Computed values of density and maximum atomic spin moment, crystals that contain nickel

The table below lists 18 crystals that contain nickel with their density and maximum atomic spin moment. All values were calculated with PBEsol in GPAW.

| crystal | density (g/cm³) | max. spin moment of an atom (μB) |
|---|---|---|
| Mn3CoNiPt (P4mm) | 10.469 | 3.5 |
| MnCoNiGe (F-43m) | 8.791 | 3.1 |
| V2FeCoNi6Pd6 (I-42m) | 10.088 | 3.1 |
| MnFeNi6 (Fm-3m) | 8.914 | 3.1 |
| FeCoNiPt (Pmmm) | 12.759 | 2.8 |
| Fe3CoNiPt (P4mm) | 11.191 | 2.7 |
| Fe9Ni2Pt (P4/mmm) | 9.660 | 2.7 |
| Fe3Co2Ni (Cmmm) | 8.583 | 2.7 |
| Co2Ni3Cu3 (P-4m2) | 9.324 | 1.6 |
| Co2Ni3Ru3 (P-4m2) | 10.732 | 1.2 |
| V2NiPtSi2 (R3m) | 7.757 | 1.1 |
| La2VNiO6 (P4/mmm) | 7.125 | 1.0 |
| CoNi3W8 (Pm-3m) | 15.155 | 1.0 |
| Co3Ni3PtW (P-4m2) | 13.168 | 0.9 |
| NiRh (R-3m) | 10.932 | 0.7 |
| AlNi2Ru (Heusler) | 8.465 | 0.6 |
| Co2NiRuGe4 (Pm) | 8.856 | 0.5 |
| CoNi2Mo (F-43m) | 9.808 | 0.4 |

The maximum atomic spin moment is largest for Mn3CoNiPt (3.5 μB) and smallest for CoNi2Mo (0.4 μB). Knowing the maximum atomic spin moment of a crystal here does not tell you much about its density. Whether all of these crystals can be made is not something these calculations answer. A few of them are known only on paper.